The minimum direct gaps of crystals of three elements from calculation

Listed in the table are the minimum direct gaps of 9 crystals of three elements, computed with r2SCAN using the VASP code. Before these calculations, the structures had been relaxed with another method, r2SCAN+D3(BJ). The mean atomic mass was not obtained from the calculations but simply worked out from each formula.

| crystal | structure | minimum direct gap (eV) | mean atomic mass (u) |
|---|---|---|---|
| WTeSe | P6_3mc | 1.391 | 130.1 |
| In2SbI | P6_3mc | 1.125 | 119.6 |
| GaN5O14 | I-4 | 2.060 | 18.2 |
| Ga2SeS | Imm2 | 1.757 | 62.6 |
| GeSnSe4 | P-3m1 | 0.717 | 84.5 |
| WMoTe4 | Cm | 1.142 | 131.7 |
| SnSeS | P6_3mc | 1.369 | 76.6 |
| GePBr | P6_3mc | 1.155 | 61.2 |
| Zn2SO4 | P2/c | 3.724 | 32.4 |

The minimum direct gap runs against the mean atomic mass here. In most pairs of crystals, the one with the higher mean atomic mass has the smaller minimum direct gap. Look at WTeSe and GeSnSe4 to see that the rule is not strict: WTeSe has a higher mean atomic mass (130.1 u against 84.5 u), but a larger minimum direct gap (1.391 eV against 0.717 eV). At one end of the range is Zn2SO4, whose minimum direct gap is largest in the table at 3.724 eV, and at the other end is GeSnSe4, whose minimum direct gap is smallest, at 0.717 eV. If we separate out the 3 crystals that contain sulfur, their minimum direct gap averages 2.283 eV, against 1.265 eV for the others.